For 10 crystals that contain tellurium, mean nearest-neighbour distance and density were computed at the PBE+D3(BJ) level with VASP 6.6.1, as listed below.

```
crystal               mean nearest-neighbour distance (Å)  density (g/cm³)
Bi2Te (P4/nmm)                                       3.23           10.088
GeSnBi3SbTe8 (Cm)                                    3.01            7.247
SnTeSe (P3m1)                                        2.90            6.648
TaSn2Te3Se3 (P3m1)                                   2.77            7.305
AlIn7Te2Se3S3 (P3m1)                                 2.63            5.132
Ga2TeSe2 (R3m)                                       2.63            6.131
W3SnTe4S4 (P3m1)                                     2.60            8.322
Ga6In6TeSe9S2 (P31m)                                 2.55            5.127
Cs2Zn3TeN2 (P6/mmm)                                  2.45            4.322
Mo2TeS3 (Pmn2_1)                                     2.45            6.056
```

A higher density tends to go with a larger mean nearest-neighbour distance in this set. Counterexample: W3SnTe4S4, density 8.322 g/cm³, mean nearest-neighbour distance 2.60 Å, against SnTeSe, density 6.648 g/cm³, mean nearest-neighbour distance 2.90 Å. The density is higher for W3SnTe4S4, the mean nearest-neighbour distance smaller.